## Calculated change in volume per atom and distance to the site's neighbours of point defects in crystals that contain molybdenum

The following table holds 7 point defects in crystals that contain molybdenum. For each of them the change in volume per atom and distance to the site's neighbours were calculated with PBE+D3(BJ), and the program used was GPAW.

```
crystal,crystal structure,defect,change in volume (%),mean distance to neighbours (Å)
TaMoS4,P-6m2,"V-doped, −1.2% biaxial strain in the (0001) plane, cell of 24 atoms",-0.591,2.36
MoSe2,P6_3/mmc,"25% P, −3% biaxial strain in the (0001) plane",-3.442,2.42
NbMoSeS3,P3m1,5.56% Cl,-0.355,2.49
Mo4TeS7,Pm,12.5% Re,-1.003,2.49
VWMo2S8,Pmm2,6.25% As,-0.360,2.55
WMoS4,P-3m1,12.5% Cl,0.876,2.58
W3MoSeS7,P3m1,"Sb-doped, cell of 48 atoms",0.576,2.77
```

As a rule of thumb, a larger distance to the site's neighbours goes with a larger change in volume per atom in this table, with some exceptions. One exception: MoSe2 with 25% P has a larger distance to the site's neighbours than V-doped TaMoS4 (2.42 Å against 2.36 Å), while its change in volume per atom is smaller (-3.442 % against -0.591 %). The distance to the site's neighbours ranges from 2.36 Å for V-doped TaMoS4 up to 2.77 Å for Sb-doped W3MoSeS7.